For 10 point defects in crystals that contain nickel, maximum shift of a host atom and density of states near the Fermi level were calculated with PBEsol using VASP. The results are tabulated below.

```
crystal     crystal structure                                                                      defect  max. shift of a host atom (Å)  DOS within 0.4 eV of the Fermi level (states/eV per atom)
TlNi2S2                I4/mmm                                                Tl vacancy, cell of 24 atoms                           0.13                                                        1.0
V2CoNiSi2               P-4m2                                          Co-on-V antisite, cell of 24 atoms                           0.08                                                        0.7
MnInNi2               Heusler                                         In-on-Mn antisite, cell of 32 atoms                           0.04                                                        0.7
NaLaNi4Si2              P-6m2                                           Na interstitial, cell of 33 atoms                           0.43                                                        0.6
ZrHfAl2Ni2              P-62m                                                Zr vacancy, cell of 35 atoms                           0.24                                                        0.6
NiAs                NiAs type                                         As-on-Ni antisite, cell of 32 atoms                           0.15                                                        0.5
Al2NiCuPt                P3m1                                                Pt vacancy, cell of 29 atoms                           0.31                                                        0.5
In2Ni            antifluorite                                            H interstitial, cell of 25 atoms                           0.09                                                        0.4
CoNiSi4                P4/mmm  Si-on-Co antisite, −1% biaxial strain in the (001) plane, cell of 24 atoms                           0.12                                                        0.3
CoNi3Si8                 Pmmm                           Co-on-Ni antisite (site 2 of 2), cell of 24 atoms                           0.02                                                        0.2
```

There is no evident relation between the density of states near the Fermi level and the maximum shift of a host atom among the crystals listed. Of the crystals listed, 3 contain cobalt. Their mean density of states near the Fermi level is 0.4 states/eV per atom, compared with 0.6 states/eV per atom for the others. The highest density of states near the Fermi level is found for the Tl vacancy in TlNi2S2 and the lowest density of states near the Fermi level for the Co-on-Ni antisite in CoNi3Si8, at 1.0 states/eV per atom and 0.2 states/eV per atom.